**Calculated density and volume per atom of crystals of space group R3 that contain antimony**

This table covers 9 crystals of space group R3 that contain antimony. For each, it gives the density and volume per atom, calculated with PBEsol in VASP.

| crystal | density (g/cm³) | volume per atom (Å³) |
|---|---|---|
| Li2TaSbO6 | 6.56 | 10.44 |
| Ti3Nb3SnSb | 7.81 | 17.62 |
| AlGa5Sb3N3 | 5.82 | 18.63 |
| Pd4Sb4TeSe3 | 8.20 | 21.56 |
| AlGa7Sb2As6 | 5.68 | 22.07 |
| Ga5SbAs4P2 | 5.00 | 23.05 |
| AlGa5Sb3P3 | 4.75 | 24.29 |
| SrSiSb | 4.51 | 29.17 |
| Ga2InSb3 | 5.62 | 30.49 |

Volume per atom and density mostly run in opposite directions. A larger volume per atom usually comes with a lower density. Compare Pd4Sb4TeSe3 with Li2TaSbO6. The volume per atom of Pd4Sb4TeSe3 is larger, at 21.56 Å³ against 10.44 Å³. But its density is higher, at 8.20 g/cm³ against 6.56 g/cm³. Pd4Sb4TeSe3 is denser than Li2TaSbO6 despite its larger volume per atom. The reason is its heavier atoms: the mean atomic mass is 106 u, against 41 u for Li2TaSbO6.